Crystals that contain iron: volume per atom, Young's modulus and Poisson's ratio

This table covers 9 crystals that contain iron. For each of them it gives the volume per atom, Young's modulus and Poisson's ratio. The values come from MACE-MPA-0 calculations run in MACE.

```
crystal,structure,volume per atom (Å³),Young's modulus (GPa),Poisson's ratio
FeNiB,Amm2,9.0,285.6,0.2881
MnFe5,P-3m1,10.7,143.7,0.1000
MnFeCoNi2,Pc,11.4,216.8,0.2662
Fe2CoNi,Pmmm,11.5,135.6,0.3461
Fe3Ni2,C2/m,11.6,162.1,0.3390
MnFeNi5Pt,Pmmm,12.0,255.6,0.2888
FeNi2Re,Pmmm,12.1,274.5,0.2938
Mn3Fe3SbP2,P-6,12.5,133.2,0.3235
ScFeAu2O4,P-3m1,13.6,112.5,0.3558
```

The highest Poisson's ratio in the table belongs to ScFeAu2O4, with 0.3558. The lowest belongs to MnFe5, with 0.1000. The table shows a tendency. A higher Poisson's ratio usually comes with a larger volume per atom.

Fe2CoNi and FeNi2Re go against this tendency. Fe2CoNi has the higher Poisson's ratio, 0.3461 against 0.2938. Yet its volume per atom is smaller, 11.5 Å³ against 12.1 Å³. FeNiB and MnFeNi5Pt are close in Poisson's ratio, with 0.2881 and 0.2888. They are far apart in volume per atom, with 9.0 Å³ and 12.0 Å³. The mean Poisson's ratio is 0.2446 for the 4 crystals that contain manganese. For the rest it is 0.3246.